**Crystals of four elements and their calculated median optical transition energy and refractive index at 589 nm**

For 18 crystals of four elements, the median optical transition energy and refractive index at 589 nm given below were calculated at the r2SCAN (shifted to the evGW0@r2SCAN gap) level using VASP. The mean atomic mass column follows from the formulas and is not an outcome of the calculations.

| crystal | structure | median optical transition energy (eV) | refractive index at 589 nm | mean atomic mass (u) |
|---|---|---|---|---|
| Sc2In2As3F3 | C2 | 3.6 | 3.78 | 60 |
| AlGa4In3As8 | Pm | 4.6 | 3.55 | 78 |
| Sc2In2P3F3 | C2 | 4.6 | 3.19 | 47 |
| ZrGe2SnO6 | P4/mmm | 5.1 | 2.89 | 45 |
| AlGa4In3N8 | Pm | 7.8 | 2.58 | 48 |
| ZrSnPb2O6 | P4/mmm | 6.9 | 2.45 | 72 |
| Sc2In2N3F3 | C2 | 7.1 | 2.25 | 42 |
| Mg2InAgS4 | I-42m | 7.9 | 2.21 | 50 |
| Mg2GaAgS4 | I-42m | 8.2 | 2.18 | 44 |
| Ba2HfTiO6 | P4/mmm | 10.2 | 2.13 | 60 |
| LaAl2BiO6 | P-3m1 | 9.7 | 2.04 | 50 |
| Ba2ZrHfO6 | P4/mmm | 10.8 | 2.02 | 64 |
| LaYAl2O6 | P4/mmm | 11.1 | 1.99 | 38 |
| SrCaZr2O6 | P4/mmm | 10.4 | 1.95 | 41 |
| Sr2ZrSnO6 | P4/mmm | 11.1 | 1.90 | 48 |
| LaYAl2O6 | P-3m1 | 12.1 | 1.85 | 38 |
| LaScAl2O6 | P-3m1 | 12.3 | 1.85 | 33 |
| SrCaSn2O6 | P4/mmm | 11.2 | 1.85 | 46 |

The group series Sc2In2N3F3 2.25, Sc2In2P3F3 3.19, Sc2In2As3F3 3.78 shows a steady increase in refractive index at 589 nm from each member to the next. In general, the median optical transition energy is lower where the refractive index at 589 nm is higher, although the trend is not strict.

AlGa4In3N8 and ZrSnPb2O6 run against this tendency. The refractive index at 589 nm of AlGa4In3N8 is higher (2.58 against 2.45), yet its median optical transition energy is higher (7.8 eV against 6.9 eV). Separating the table into the 3 crystals that contain fluorine and the rest gives mean values of refractive index at 589 nm of 3.07 and 2.23, respectively. Whether all of these crystals can be made is not addressed by calculations of this type, and some of them are purely hypothetical.